**Density, volume per atom, minimum optical phonon frequency and longitudinal speed of sound of crystals of space group R-3m**

The table lists the density, volume per atom, minimum optical phonon frequency and longitudinal speed of sound of 16 crystals of space group R-3m. All values were calculated with EAM in LAMMPS.

```
crystal   density (g/cm³)  volume per atom (Å³)  min. optical phonon at Γ (cm⁻¹)  longitudinal speed of sound (km/s)
Ti2Al3               3.39                17.319                               55                               5.347
Al5Ni2               4.32                13.840                               67                               6.494
Ag4Au               12.30                16.966                               36                               3.512
CoNiPt2             16.49                12.785                               54                               4.304
NiCu2Pt             13.07                12.101                               58                               4.104
Ag3Au2              14.16                16.833                               32                               3.428
AlCoAg2              8.10                15.451                               60                               4.885
Co5Cu3               8.87                11.357                              123                               5.210
AuPd4               13.62                15.182                               42                               4.210
FeCu                 8.37                11.846                               95                               4.635
FeNi2Pt2            14.65                12.771                               56                               4.067
Co2Cu3               8.86                11.560                               67                               4.910
NiAg                 9.50                14.551                               94                               4.309
Ni4Pt               12.28                11.629                               59                               4.678
Co2Cu2Ag             9.07                12.923                               45                               4.425
FeCoPt2             16.40                12.778                               51                               4.237
```

- The longitudinal speed of sound tends to be higher in crystals whose minimum optical phonon frequency is higher.
- Compare NiAg and Ti2Al3. The minimum optical phonon frequency is 94 cm⁻¹ for NiAg and 55 cm⁻¹ for Ti2Al3. The longitudinal speed of sound of NiAg, 4.309 km/s, is nevertheless lower than that of Ti2Al3, 5.347 km/s.
- A second deviation occurs for NiCu2Pt and Co2Cu2Ag. Although the minimum optical phonon frequency of NiCu2Pt is higher (58 cm⁻¹ against 45 cm⁻¹), its longitudinal speed of sound is lower (4.104 km/s against 4.425 km/s).